Calculation setup: PBE+D2, code Quantum ESPRESSO. The table gives degree of spin polarisation near the Fermi level, density of states near the Fermi level and maximum atomic spin moment for 8 crystals that contain iron. Structures were not relaxed at this level but taken from a PBE relaxation. The average atomic mass column is taken from the chemical formula, not computed.

| crystal | structure | degree of spin polarisation (%) | DOS within 0.2 eV of the Fermi level (states/eV per atom) | max. spin moment of an atom (μB) | mean atomic mass (u) |
|---|---|---|---|---|---|
| CrFeBSb | Pmn2_1 | 7.92 | 0.558 | 1.95 | 60 |
| CrFeBP | Pmn2_1 | 33.87 | 0.571 | 1.15 | 37 |
| Ti2MnFe | P4/mmm | 45.73 | 0.620 | 0.76 | 52 |
| FeCoNiPd | Pmmm | 61.40 | 0.776 | 2.97 | 70 |
| Fe3Pd5 | Pmm2 | 63.80 | 0.803 | 3.11 | 87 |
| Fe2Co3Cu3 | P4mm | 61.18 | 0.835 | 2.74 | 60 |
| FeGe | P2_13 | 71.38 | 0.880 | 1.20 | 64 |
| Fe3Ni5 | Pmm2 | 66.18 | 0.992 | 2.73 | 58 |

Sorting by density of states near the Fermi level roughly sorts by degree of spin polarisation near the Fermi level as well, with a higher density of states near the Fermi level usually meaning a higher degree of spin polarisation near the Fermi level. Fe2Co3Cu3 goes against this: its density of states near the Fermi level is higher than that of FeCoNiPd (0.835 states/eV per atom against 0.776 states/eV per atom), yet its degree of spin polarisation near the Fermi level is lower (61.18 % against 61.40 %). The density of states near the Fermi level of Fe3Ni5 is the highest in the set (0.992 states/eV per atom), and that of CrFeBSb is the lowest (0.558 states/eV per atom). Keep in mind that a calculation like this says nothing about whether each crystal can actually be made, and some are purely hypothetical.